Calculated minimum direct gap, ionisation energy and electron affinity of films with (100) faces

For 12 films with (100) faces, I calculated the minimum direct gap, ionisation energy and electron affinity with RPBE in SIESTA 5.4.2. The results are in the table below. The structures were not relaxed in these calculations but had been relaxed with PBEsol before.

```
crystal         crystal structure             film  minimum direct gap (eV)  ionisation energy (eV)  electron affinity (eV)
NaZnSb(100)                P4/nmm            8.8 Å                     0.48                   3.096                    2.65
YSc2InN4(100)               I-4m2            6.9 Å                     0.95                   3.285                    2.33
LaCuSeO(100)               P4/nmm            8.0 Å                     1.64                   3.357                    1.80
Sr2MgB2O6(100)               C2/m            3.9 Å                     3.07                   3.542                    0.48
KAg2SbTe4(100)              I-42m            7.3 Å                     0.47                   3.969                    3.50
Si2Ge3Sn(100)               I-4m2  8.1 Å, H-capped                     1.01                   4.264                    3.25
Al3As2P(100)                I-4m2            7.9 Å                     1.68                   5.219                    4.04
Al2GaN3(100)               Cmc2_1            9.4 Å                     2.80                   5.698                    2.89
ZrO2(100)                P4_2/nmc            3.6 Å                     3.65                   5.763                    2.23
HfSnS4(100)                  P2_1            6.2 Å                     1.60                   6.510                    4.91
Ga2O3(100)                   C2/m           11.9 Å                     2.33                   6.854                    4.53
TiGeO4(100)                  Cmmm            6.4 Å                     2.65                   7.575                    4.92
```

The electron affinity and the ionisation energy tend to rise together: crystals with a larger electron affinity mostly show a higher ionisation energy. This does not hold for KAg2SbTe4(100) and ZrO2(100). The electron affinity of KAg2SbTe4(100) is larger, at 3.50 eV against 2.23 eV, but its ionisation energy is lower, at 3.969 eV against 5.763 eV. The electron affinity ranges from 0.48 eV for Sr2MgB2O6(100) to 4.92 eV for TiGeO4(100).